# Calculated Young's modulus, density and elastic constant C44 of crystals that contain aluminium

I calculated the Young's modulus, density and elastic constant C44 of 11 crystals that contain aluminium with LDA, running VASP, and set out the values in the table below.

| crystal | structure | Young's modulus (GPa) | density (g/cm³) | C44 (GPa) |
|---|---|---|---|---|
| AlNi2W | Heusler | 155.9 | 11.2 | 117.31 |
| TaAlPb2O6 | P4/mmm | 293.2 | 10.0 | 112.32 |
| AlAuO2 | R-3m | 212.9 | 9.8 | 35.91 |
| AlTlSe2 | I4/mcm | 49.2 | 6.6 | 17.70 |
| AlInO3 | R3c | 273.8 | 6.3 | 100.97 |
| AlBSbN | R3m | 154.5 | 5.1 | 36.71 |
| ScAlCu2O4 | P-3m1 | 160.5 | 5.0 | 26.75 |
| Sc2AlN3 | P-3m1 | 405.6 | 4.4 | 156.65 |
| Al3SbAsP | P3m1 | 95.5 | 3.6 | 32.41 |
| AlN | zinc blende | 301.1 | 3.3 | 178.96 |
| Al2AsP | R3m | 111.8 | 3.1 | 38.61 |

The highest density in the table belongs to AlNi2W and the lowest to Al2AsP. The density gives little indication of the elastic constant C44 here. The two do not appear to be related in any clear way. I have separated the 3 crystals that contain nitrogen from the rest. Their mean density is 4.3 g/cm³, against 7.0 g/cm³ for the others.